Films that contain indium: calculated mean nearest-neighbour distance, band gap, electron affinity and surface energy

Below are calculated values of the mean nearest-neighbour distance, band gap, electron affinity and surface energy for 16 films that contain indium. The method is r2SCAN+D3(BJ)-ATM, and the program is the unnamed code.

```json
[
  {"crystal": "GaInF6(11-20)", "crystal structure": "R-3", "film": "7.8 Å", "mean nearest-neighbour distance (Å)": 1.8737, "band gap (eV)": 4.3, "electron affinity (eV)": 5.76, "surface energy (J/m²)": 0.9},
  {"crystal": "AlGa4InN6(010)", "crystal structure": "Cm", "film": "14.7 Å", "mean nearest-neighbour distance (Å)": 1.9095, "band gap (eV)": 2.1, "electron affinity (eV)": 4.09, "surface energy (J/m²)": 2.0},
  {"crystal": "InP(11-20)", "crystal structure": "wurtzite", "film": "8.4 Å", "mean nearest-neighbour distance (Å)": 2.5141, "band gap (eV)": 1.9, "electron affinity (eV)": 3.73, "surface energy (J/m²)": 0.7},
  {"crystal": "Ga2InAs3(100)", "crystal structure": "Imm2", "film": "4.1 Å", "mean nearest-neighbour distance (Å)": 2.4280, "band gap (eV)": 1.9, "electron affinity (eV)": 3.51, "surface energy (J/m²)": 0.6},
  {"crystal": "In4AsP3(11-20)", "crystal structure": "P3m1", "film": "8.4 Å", "mean nearest-neighbour distance (Å)": 2.5290, "band gap (eV)": 1.8, "electron affinity (eV)": 3.77, "surface energy (J/m²)": 0.7},
  {"crystal": "Sc4InN5(110)", "crystal structure": "I4/mmm", "film": "6.8 Å", "mean nearest-neighbour distance (Å)": 2.2035, "band gap (eV)": 1.4, "electron affinity (eV)": 2.56, "surface energy (J/m²)": 1.5},
  {"crystal": "AlInSbAs(11-20)", "crystal structure": "P3m1", "film": "10.9 Å", "mean nearest-neighbour distance (Å)": 2.5362, "band gap (eV)": 1.3, "electron affinity (eV)": 3.95, "surface energy (J/m²)": 0.6},
  {"crystal": "Sc3InN4(110)", "crystal structure": "P4/mmm", "film": "11.4 Å", "mean nearest-neighbour distance (Å)": 2.2109, "band gap (eV)": 1.2, "electron affinity (eV)": 2.79, "surface energy (J/m²)": 1.4},
  {"crystal": "In4CdSb4S(11-20)", "crystal structure": "R3m", "film": "9.1 Å", "mean nearest-neighbour distance (Å)": 2.7131, "band gap (eV)": 1.2, "electron affinity (eV)": 3.72, "surface energy (J/m²)": 0.5},
  {"crystal": "Y2ScInN4(010)", "crystal structure": "C2/m", "film": "6.7 Å", "mean nearest-neighbour distance (Å)": 2.1417, "band gap (eV)": 1.2, "electron affinity (eV)": 2.60, "surface energy (J/m²)": 2.3},
  {"crystal": "In2O3(010)", "crystal structure": "Pbcn", "film": "5.5 Å", "mean nearest-neighbour distance (Å)": 2.0794, "band gap (eV)": 1.1, "electron affinity (eV)": 5.41, "surface energy (J/m²)": 1.6},
  {"crystal": "GaInSb2(100)", "crystal structure": "Pmn2_1", "film": "8.9 Å", "mean nearest-neighbour distance (Å)": 2.6854, "band gap (eV)": 0.9, "electron affinity (eV)": 3.88, "surface energy (J/m²)": 0.6},
  {"crystal": "Al2GaInN4(100)", "crystal structure": "I-4", "film": "9.1 Å", "mean nearest-neighbour distance (Å)": 1.8686, "band gap (eV)": 0.7, "electron affinity (eV)": 4.33, "surface energy (J/m²)": 3.0},
  {"crystal": "ScInN2(110)", "crystal structure": "P4/mmm", "film": "11.5 Å", "mean nearest-neighbour distance (Å)": 2.2383, "band gap (eV)": 0.4, "electron affinity (eV)": 3.45, "surface energy (J/m²)": 1.3},
  {"crystal": "Al3InBAs5(11-20)", "crystal structure": "R3m", "film": "5.9 Å", "mean nearest-neighbour distance (Å)": 2.3136, "band gap (eV)": 0.3, "electron affinity (eV)": 4.55, "surface energy (J/m²)": 0.7},
  {"crystal": "InN(10-10)", "crystal structure": "wurtzite", "film": "15.3 Å", "mean nearest-neighbour distance (Å)": 2.1184, "band gap (eV)": 0.3, "electron affinity (eV)": 4.94, "surface energy (J/m²)": 1.6}
]
```

Knowing the band gap of a crystal here says little about its surface energy.